Here we collect 14 point defects in crystals that contain palladium. For each one the table gives the outward shift of the neighbours and defect formation energy, calculated with MACE-MPA-0 using MACE 0.3.16.

| crystal | crystal structure | defect | mean outward shift of neighbours (Å) | defect formation energy (eV) |
|---|---|---|---|---|
| PdPtTe2Se2 | Pm | Pt vacancy, cell of 23 atoms | 0.24 | 1.71 |
| MgPd | CsCl type | Mg-on-Pd antisite, cell of 32 atoms | 0.10 | 0.04 |
| CuPd2Sn | Pmmm | Sn-on-Cu antisite (next to 2 Cu, 6 Pd and 4 Sn), cell of 32 atoms | 0.08 | 0.33 |
| NiPd | C2/m | Pd-on-Ni antisite (next to 7 Ni and 5 Pd), cell of 24 atoms | 0.05 | 0.00 |
| CoPd | R-3m | Co vacancy, cell of 31 atoms | 0.03 | 0.98 |
| Fe5CoNi2Pd2 | P2/m | Fe-on-Ni antisite, cell of 30 atoms | 0.01 | 0.32 |
| Fe2Ni2PdPt3 | Cmmm | Fe-on-Ni antisite, cell of 32 atoms | 0.01 | -0.02 |
| MgPd3 | I4/mmm | Pd-on-Mg antisite, cell of 32 atoms | 0.00 | -0.21 |
| Zr2NiPdSn2 | R3m | Pd-on-Zr antisite (10-fold site), cell of 24 atoms | -0.03 | 2.17 |
| Al2Pd3 | I4/mmm | Pd vacancy (14-fold site), cell of 24 atoms | -0.03 | 0.43 |
| PdIrGe | P4/nmm | Pd-on-Ir antisite, cell of 24 atoms | -0.06 | -0.73 |
| NiPdP | P-62m | Ni-on-Pd antisite, cell of 27 atoms | -0.07 | 0.01 |
| ZnAl4Pd | I222 | Pd vacancy, −1.2% biaxial strain in the (100) plane, cell of 23 atoms | -0.08 | 2.21 |
| AlPd6BBi | P-6 | Pd vacancy (8-fold site), cell of 26 atoms | -0.14 | 0.91 |

The Pt vacancy in PdPtTe2Se2 comes out on top in outward shift of the neighbours, at 0.24 Å, while the Pd vacancy in AlPd6BBi sits at the bottom with -0.14 Å. Sorting by outward shift of the neighbours does not bring any clear order into defect formation energy for this set. Taking only the 3 crystals that contain aluminium, the mean outward shift of the neighbours comes to -0.08 Å. The rest of the table gives 0.03 Å. We consider neutral defects only, with energies for atoms exchanged with the pure elements.